Crystals with the wurtzite structure: mean nearest-neighbour distance, lattice parameter c and density

Mean nearest-neighbour distance, lattice parameter c and density, calculated with RPBE in VASP 6.6.1, for 8 crystals with the wurtzite structure. Values are below.

\begin{tabular}{lrrr}
\hline
crystal & mean nearest-neighbour distance (Å) & c (Å) & density (g/cm³) \\
\hline
MgO & 2.01 & 5.182 & 2.677 \\
BeO & 1.67 & 4.441 & 2.887 \\
SiC & 1.90 & 5.096 & 3.130 \\
GaAs & 2.51 & 6.741 & 4.912 \\
GaSb & 2.72 & 7.299 & 5.124 \\
InSb & 2.91 & 7.792 & 5.186 \\
GaN & 1.98 & 5.283 & 5.778 \\
NbN & 1.99 & 6.033 & 6.619 \\
\hline
\end{tabular}

Mean nearest-neighbour distance runs from 1.67 Å for BeO up to 2.91 Å for InSb. Trend: larger lattice parameter c, larger mean nearest-neighbour distance. It holds for most rows, not all. Compare GaN and MgO. GaN has the larger lattice parameter c, 5.283 Å against 5.182 Å. But its mean nearest-neighbour distance is smaller, 1.98 Å against 2.01 Å.